## Electron affinity, band gap and ionisation energy across films that contain oxygen

For 11 films that contain oxygen, the table gives electron affinity, band gap and ionisation energy. Everything in it was computed with r2SCAN in the unnamed code. The atomic positions and cells were relaxed with PBE first, and the calculations here were run on those structures.

```
crystal            crystal structure                     film  electron affinity (eV)  band gap (eV)  ionisation energy (eV)
HfO2(001)                     P2_1/c                    5.3 Å                   2.624          4.755                     7.4
KBrO3(11-20)                     R3m                   12.1 Å                   2.120          4.686                     6.8
LiNbO3(11-20)                    R3c                    7.8 Å                   4.075          3.443                     7.5
SrTiO3(100)                   I4/mcm                    8.3 Å                   3.605          2.759                     6.4
Ba2ZnMoO6(110)                 Fm-3m                    5.8 Å                   3.101          2.409                     5.5
NaLaSeO(11-20)                   R3m                   16.0 Å                   1.955          2.122                     4.1
AlInO3(11-20)                    R3m                    6.6 Å                   4.713          2.058                     6.8
MgZn3Cd2O6(10-10)                  –  10 Å, Cd at the surface                   4.471          1.486                     6.0
MgCd3O4(010)                      Cm                    8.9 Å                   4.666          1.305                     6.0
Sr4As2O(100)                  I4/mmm                    9.7 Å                   1.901          0.738                     2.6
HfWO4(100)                       P-1                    5.0 Å                   2.936          0.604                     3.5
```

The band gap ranges from 0.604 eV for HfWO4(100) up to 4.755 eV for HfO2(001). There is a general tendency for the ionisation energy to be higher where the band gap is larger, with some exceptions. One exception is NaLaSeO(11-20) compared with MgCd3O4(010): the band gap of NaLaSeO(11-20) is larger (2.122 eV against 1.305 eV), but its ionisation energy is lower, at 4.1 eV against 6.0 eV.